### Computed effective hole mass and effective electron mass for crystals that contain oxygen

For 11 crystals that contain oxygen, the table lists effective hole mass and effective electron mass. These are calculated values, obtained with SCAN in VASP 6.6.1. These calculations start from structures relaxed earlier with HSE06.

```
crystal      structure  hole mass (mₑ)  electron mass (mₑ)
Nb2MoO8           Cmm2            2.24                1.48
BaTiAl2O6          R32            1.03                1.03
Y2ScAlO6          C2/m            1.08                0.96
La2MgSiO6          R-3            1.80                0.91
La2ScAlO6         C2/m            1.46                0.87
BaHfAl2O6          R32            1.06                0.57
Lu2ScAlO6         C2/m            1.26                0.57
Na2InH4BrO4     P4/nmm            1.56                0.43
Na2InH4IO4      P4/nmm            1.38                0.39
ScAlGa2O6         C2/m            1.18                0.37
ScAlIn2O6         C2/m            1.35                0.32
```

The effective electron mass ranges from 0.32 mₑ for ScAlIn2O6 up to 1.48 mₑ for Nb2MoO8. Comparing effective hole mass with effective electron mass across these crystals, I find no recognisable pattern. Averaged over the 3 crystals that contain indium, the effective electron mass is 0.38 mₑ. For the others it is 0.84 mₑ.